The maximum zone-centre phonon frequency without LO shift and Young's modulus of 9 crystals that contain nitrogen follow. They were calculated with the unnamed code, using PBE.

| crystal | structure | max. phonon at Γ, no LO shift (cm⁻¹) | Young's modulus (GPa) |
|---|---|---|---|
| HfGe5N8 | Pm | 917 | 144.64 |
| ZrTiN2O | Cc | 796 | 222.73 |
| ScAl2InN4 | P3m1 | 736 | 174.38 |
| TiTaN2 | Imm2 | 639 | 472.10 |
| Sc4InN5 | R-3m | 625 | 315.64 |
| W2MoN3 | I4/mmm | 621 | 438.94 |
| YScGaN3 | C2/c | 614 | 229.08 |
| NbVN2 | Pmm2 | 612 | 543.19 |
| WN | WC type | 460 | 432.29 |

In most cases a higher maximum zone-centre phonon frequency without LO shift goes with a lower Young's modulus. This is a tendency, not a law. An exception: TiTaN2 has a higher maximum zone-centre phonon frequency without LO shift than YScGaN3 (639 cm⁻¹ against 614 cm⁻¹). Its Young's modulus is higher all the same (472.10 GPa against 229.08 GPa). W2MoN3 and YScGaN3 have nearly the same maximum zone-centre phonon frequency without LO shift: 621 cm⁻¹ and 614 cm⁻¹. Their Young's modulus differs clearly: 438.94 GPa and 229.08 GPa.